### Computed band gaps for a set of crystals that contain selenium

Listed below are the band gaps of 10 crystals that contain selenium, as obtained from calculations at the LDA level with Quantum ESPRESSO 7.5. The geometries were taken from an earlier relaxation with PBEsol. The mean atomic mass given in the table is not a calculated quantity. It follows directly from the chemical formula.

```
crystal            mean atomic mass (u)  band gap (eV)
Mg2CrSeO8 (Amm2)                     26           2.57
BaZrSeO2 (P4/mmm)                    68           1.59
Pd2TeSeS2 (Pc)                       81           0.00
Rb2SeI3Cl3 (R3m)                     82           1.21
NaSbTeSe (R3m)                       88           0.76
Zn5Te4Se (I-4)                       92           1.06
Te3Se5 (Pm-3m)                       97           0.00
Cd3Te2Se (P-3m1)                    112           0.00
Sn2Pb2TeSeS2 (Pm)                   115           0.00
ZnHgTeSe (P3m1)                     118           0.00
```

Of the crystals in the table, 7 contain tellurium. Their band gap averages 0.26 eV, against 1.79 eV for the others. On the whole, a larger band gap is accompanied by a lower mean atomic mass. One departure from the trend concerns Zn5Te4Se and Pd2TeSeS2. With 1.06 eV against 0.00 eV, Zn5Te4Se has the larger band gap, but its mean atomic mass (92 u) is higher than that of Pd2TeSeS2 (81 u).